Table of formation energy, density and mean nearest-neighbour distance for crystals of four elements

Calculations with PET-MAD-S 1.6 in UPET gave the formation energy, density and mean nearest-neighbour distance of 12 crystals of four elements. The table shows the results.

```json
[
  {"crystal": "Al2Ga2As3N", "structure": "R3m", "formation energy (eV/atom)": -0.3259, "density (g/cm³)": 4.515, "mean nearest-neighbour distance (Å)": 2.26},
  {"crystal": "La2BrNF2", "structure": "P-6m2", "formation energy (eV/atom)": -3.0675, "density (g/cm³)": 5.391, "mean nearest-neighbour distance (Å)": 2.54},
  {"crystal": "Zr4ZnGeC2", "structure": "P-6m2", "formation energy (eV/atom)": -0.8008, "density (g/cm³)": 6.543, "mean nearest-neighbour distance (Å)": 2.46},
  {"crystal": "SnPb2Se2S", "structure": "P3m1", "formation energy (eV/atom)": -0.5940, "density (g/cm³)": 7.157, "mean nearest-neighbour distance (Å)": 3.01},
  {"crystal": "Mg2Zn3Te4S", "structure": "Cm", "formation energy (eV/atom)": -0.8631, "density (g/cm³)": 4.621, "mean nearest-neighbour distance (Å)": 2.56},
  {"crystal": "Al2AgAuS4", "structure": "I-4", "formation energy (eV/atom)": -0.8297, "density (g/cm³)": 4.798, "mean nearest-neighbour distance (Å)": 2.33},
  {"crystal": "AlGaInSb3", "structure": "P3m1", "formation energy (eV/atom)": -0.2177, "density (g/cm³)": 5.133, "mean nearest-neighbour distance (Å)": 2.69},
  {"crystal": "InAg7Au2Sn2", "structure": "Amm2", "formation energy (eV/atom)": 0.0721, "density (g/cm³)": 10.748, "mean nearest-neighbour distance (Å)": 2.91},
  {"crystal": "YTaCu2Si4", "structure": "P4mm", "formation energy (eV/atom)": -0.3786, "density (g/cm³)": 6.739, "mean nearest-neighbour distance (Å)": 2.52},
  {"crystal": "AlBSbN", "structure": "R3m", "formation energy (eV/atom)": 0.0626, "density (g/cm³)": 4.779, "mean nearest-neighbour distance (Å)": 1.99},
  {"crystal": "SrTi2PbS6", "structure": "P4/mmm", "formation energy (eV/atom)": -1.4137, "density (g/cm³)": 4.460, "mean nearest-neighbour distance (Å)": 2.58},
  {"crystal": "Al2GaBAs4", "structure": "P-42m", "formation energy (eV/atom)": -0.3112, "density (g/cm³)": 4.434, "mean nearest-neighbour distance (Å)": 2.27}
]
```

There is no clear trend between the formation energy and the density among these crystals. The formation energy ranges from -3.0675 eV/atom for La2BrNF2 to 0.0721 eV/atom for InAg7Au2Sn2.